The table lists density and volume per atom for 20 crystals that contain nickel, calculated at the PET-OMAD-S level with UPET 0.3.1. The column of mean atomic mass follows directly from each formula.

| crystal | structure | density (g/cm³) | mean atomic mass (u) | volume per atom (Å³) |
|---|---|---|---|---|
| FeNiB2 | Pmc2_1 | 7.4 | 34 | 7.675 |
| Fe3NiP4 | Pm | 6.5 | 44 | 11.173 |
| CoNiSi2 | Pmn2_1 | 6.2 | 43 | 11.611 |
| AlNi | P2_13 | 5.9 | 43 | 11.996 |
| NiIrSi2 | Pmm2 | 10.2 | 77 | 12.438 |
| NiRu3 | P-6m2 | 11.8 | 90 | 12.718 |
| TiNiSiGe | Pmn2_1 | 6.5 | 52 | 13.330 |
| Al2NiPt | Pmn2_1 | 9.4 | 77 | 13.564 |
| NiIr11 | P-6m2 | 21.8 | 181 | 13.790 |
| Al3NiCu | P3m1 | 4.8 | 41 | 13.940 |
| NiPd4Pt3Si8 | Pm | 9.4 | 81 | 14.346 |
| InNiPd2 | F-43m | 10.9 | 97 | 14.739 |
| Ti3Ni | R-3m | 5.7 | 51 | 14.808 |
| HfNiSi4 | R-3m | 6.3 | 58 | 15.255 |
| Zr2TiNiSi4 | Pm | 5.4 | 50 | 15.559 |
| MgNiAs | half-Heusler | 5.6 | 53 | 15.662 |
| Ni3Se4 | C2/m | 7.3 | 70 | 15.974 |
| Sc2Ni2Sn | P4/mbm | 6.6 | 65 | 16.425 |
| YAl2Ni | P4/mmm | 4.9 | 50 | 17.215 |
| ZrTi3Ni4Sn4 | P-43m | 7.5 | 79 | 17.329 |

- Among these crystals, NiIr11 shows the highest density and Al3NiCu the lowest, with 21.8 g/cm³ and 4.8 g/cm³.
- A higher density tends to go with a higher mean atomic mass.
- Compared with MgNiAs, FeNiB2 has a higher density, 7.4 g/cm³ against 5.6 g/cm³, but a lower mean atomic mass, 34 u against 53 u.
- More room per atom (15.662 Å³, against 7.675 Å³ for FeNiB2) makes MgNiAs the less dense crystal, despite its heavier atoms.